## Table of density of states near the Fermi level, volume per atom, Fermi velocity and formation energy for crystals that contain vanadium

This table holds calculated values of the density of states near the Fermi level, volume per atom, Fermi velocity and formation energy for 13 crystals that contain vanadium. The calculations were done in VASP 6.6.1 at the r2SCAN level.

<table>
<tr><th>crystal</th><th>structure</th><th>DOS within 0.2 eV of the Fermi level (states/eV per atom)</th><th>volume per atom (Å³)</th><th>mean Fermi velocity (×10⁵ m/s)</th><th>formation energy (eV/atom)</th></tr>
<tr><td>V3Au</td><td>Cu3Au type</td><td>1.62</td><td>14.3</td><td>2.686</td><td>0.0394</td></tr>
<tr><td>V3Pd</td><td>Cu3Au type</td><td>1.60</td><td>13.8</td><td>2.749</td><td>0.0228</td></tr>
<tr><td>VRu3</td><td>Cu3Au type</td><td>1.12</td><td>13.5</td><td>4.602</td><td>-0.0936</td></tr>
<tr><td>VRh</td><td>P4/mmm</td><td>1.04</td><td>13.4</td><td>4.542</td><td>-0.3960</td></tr>
<tr><td>V3Zn</td><td>Cu3Au type</td><td>0.80</td><td>13.4</td><td>3.238</td><td>0.0262</td></tr>
<tr><td>NbVSi2</td><td>R-3m</td><td>0.78</td><td>15.6</td><td>4.080</td><td>-0.1075</td></tr>
<tr><td>VIrRuGe</td><td>P4mm</td><td>0.77</td><td>13.8</td><td>3.933</td><td>-0.2542</td></tr>
<tr><td>VGaSe2</td><td>R-3m</td><td>0.56</td><td>21.0</td><td>4.318</td><td>-0.4828</td></tr>
<tr><td>VMoC2</td><td>P4/mmm</td><td>0.54</td><td>9.7</td><td>5.671</td><td>-0.2352</td></tr>
<tr><td>VWCO</td><td>R3m</td><td>0.50</td><td>10.3</td><td>4.253</td><td>-0.7726</td></tr>
<tr><td>TaVN2</td><td>P4/mmm</td><td>0.50</td><td>10.1</td><td>4.389</td><td>-1.1986</td></tr>
<tr><td>HfVSiC</td><td>R3m</td><td>0.49</td><td>13.6</td><td>3.689</td><td>-0.5480</td></tr>
<tr><td>ZrVC2</td><td>P4/mmm</td><td>0.47</td><td>11.1</td><td>4.152</td><td>-0.5937</td></tr>
</table>

There is a general tendency for the density of states near the Fermi level to be higher in crystals whose formation energy is higher. An exception appears with V3Zn and VRu3. The density of states near the Fermi level of V3Zn is lower (0.80 states/eV per atom, against 1.12 states/eV per atom for VRu3), even though V3Zn has the higher formation energy (0.0262 eV/atom, against -0.0936 eV/atom). Averaged over the 4 crystals that contain carbon, the density of states near the Fermi level is 0.50 states/eV per atom, compared with 0.98 states/eV per atom for the remaining crystals.